The following table contains calculated values of volume per atom and density for 18 crystals of space group P-6m2. The calculations were carried out in UPET with PET-OMat-S.

| crystal | volume per atom (Å³) | density (g/cm³) |
|---|---|---|
| Mg4As2Se | 27.9 | 2.8 |
| Al9CdCoMo | 16.7 | 4.2 |
| La2BeSb2S | 34.9 | 4.5 |
| Ti2PBr | 17.3 | 5.0 |
| ScIn3C3 | 18.3 | 5.5 |
| TiZnIn2N4 | 13.6 | 6.1 |
| Fe2SiGe | 13.7 | 6.5 |
| TiNbN2 | 10.5 | 6.7 |
| BaAlPt | 27.7 | 7.2 |
| Al3Cu12Sn | 12.9 | 7.7 |
| TiMo2N3 | 10.0 | 7.8 |
| ScHg2Se3F | 20.9 | 8.0 |
| RuMo2N3 | 10.3 | 9.0 |
| RuMoCN | 10.1 | 9.1 |
| HfRuN2 | 11.2 | 11.4 |
| Ta2NbCN2 | 11.2 | 12.2 |
| TiW2CN2 | 10.3 | 12.3 |
| Ta2NbN3 | 11.0 | 12.5 |

When the crystals are compared in pairs, the one with the larger volume per atom usually has the lower density. An exception to this tendency is formed by ScHg2Se3F and TiZnIn2N4. The volume per atom of ScHg2Se3F is larger (20.9 Å³ against 13.6 Å³), yet its density (8.0 g/cm³) is higher than that of TiZnIn2N4 (6.1 g/cm³). The higher density of ScHg2Se3F may seem surprising, since its volume per atom is larger than that of TiZnIn2N4. The reason is that its atoms are heavier on average, 100 u against 50 u. The lowest density in this set, 2.8 g/cm³, belongs to Mg4As2Se, and the highest density, 12.5 g/cm³, belongs to Ta2NbN3.